Crystals of space group Im-3m and their calculated lattice parameter a and density

The lattice parameter a and density of 9 crystals of space group Im-3m were calculated with rigid-ion Morse, using LAMMPS 22 Jul 2025, and are collected in the table. The mean atomic mass requires no calculation, since it is fixed by the chemical formula.

```
crystal,a (Å),density (g/cm³),mean atomic mass (u)
BaCa3Ti4O12,7.776,4.528,32.1
Sr4ZrTi3O12,7.964,5.111,38.9
Sr4Zr3TiO12,8.207,5.190,43.2
BaSr3Zr4O12,8.336,5.487,47.9
Ba3CaTi4O12,7.931,5.562,41.8
Ba4ZrTi3O12,8.098,6.105,48.8
BaSr3Sn4O12,8.165,6.511,53.4
Ba4ZrSn3O12,8.286,6.938,59.4
Ba3SrSn4O12,8.222,6.969,58.3
```

A higher mean atomic mass generally goes with a larger lattice parameter a in this set. Ba4ZrTi3O12 and Sr4Zr3TiO12 run counter to this trend. The mean atomic mass is 48.8 u for Ba4ZrTi3O12 and 43.2 u for Sr4Zr3TiO12, whereas the lattice parameter a is 8.098 Å and 8.207 Å, so that the lattice parameter a of Ba4ZrTi3O12 is smaller despite its higher mean atomic mass. Likewise, BaSr3Sn4O12 has a higher mean atomic mass than BaSr3Zr4O12 (53.4 u and 47.9 u, respectively), while the lattice parameter a of BaSr3Sn4O12 (8.165 Å) is smaller than that of BaSr3Zr4O12 (8.336 Å). Among the entries, the largest lattice parameter a belongs to BaSr3Zr4O12, at 8.336 Å, and the smallest to BaCa3Ti4O12, at 7.776 Å. It should be kept in mind that such calculations do not show whether every crystal listed can be made. Some have so far been described only on paper.